For this exercise, the lattice parameter a and maximum zone-centre phonon frequency without LO shift of 9 crystals of space group P4/mmm that contain arsenic were calculated with PBE, using the unnamed code, and collected in the table below. Only the mean atomic mass was independent of the calculations, being fixed by the formula of each crystal.

| crystal | mean atomic mass (u) | a (Å) | max. phonon at Γ, no LO shift (cm⁻¹) |
|---|---|---|---|
| InPt5As | 166.4 | 4.058 | 224 |
| EuPd2As2 | 102.9 | 4.247 | 205 |
| RbZn4As3 | 71.5 | 4.216 | 217 |
| LaPd2As2 | 100.3 | 4.235 | 196 |
| SrPd2As2 | 90.1 | 4.326 | 201 |
| KPd2As2 | 80.4 | 4.362 | 203 |
| YCd4AsO4 | 67.7 | 4.690 | 444 |
| BaPd2As2 | 100.0 | 4.412 | 207 |
| Li6BiAs | 40.7 | 4.542 | 399 |

In this set, the lattice parameter a ranged from 4.058 Å for InPt5As to 4.690 Å for YCd4AsO4. Crystals with a larger lattice parameter a mostly had a lower mean atomic mass, though the tendency was not strict. This did not hold for BaPd2As2 and RbZn4As3. Although the lattice parameter a was larger for BaPd2As2 (4.412 Å) than for RbZn4As3 (4.216 Å), the mean atomic mass of BaPd2As2 (100.0 u) was higher than that of RbZn4As3 (71.5 u).